To get a feel for how such data can be read, we start from a table of 8 crystals with the cubic perovskite structure. Their lattice parameter a and density were calculated with PBEsol+D4 in GPAW. The mean atomic mass in the table is not a result of the calculations. It follows directly from the chemical formula.

```
crystal  a (Å)  density (g/cm³)  mean atomic mass (u)
KAlO3     3.80              3.5                  22.8
SrFeO3    3.78              5.9                  38.3
SrNbO3    4.00              5.9                  45.7
PbZrO3    4.12              8.2                  69.3
BaTaO3    4.07              9.0                  73.3
BaPbO3    4.26              8.4                  78.5
HfPbO3    4.11             10.4                  86.7
CsSnI3    6.07              4.7                 126.5
```

The mean atomic mass and the lattice parameter a generally go up together here: where the mean atomic mass is higher, the lattice parameter a is usually larger too. An exception can be found in SrFeO3 and KAlO3. With 38.3 u, SrFeO3 has a higher mean atomic mass than KAlO3 with 22.8 u, yet its lattice parameter a (3.78 Å) is smaller than the lattice parameter a of KAlO3 (3.80 Å).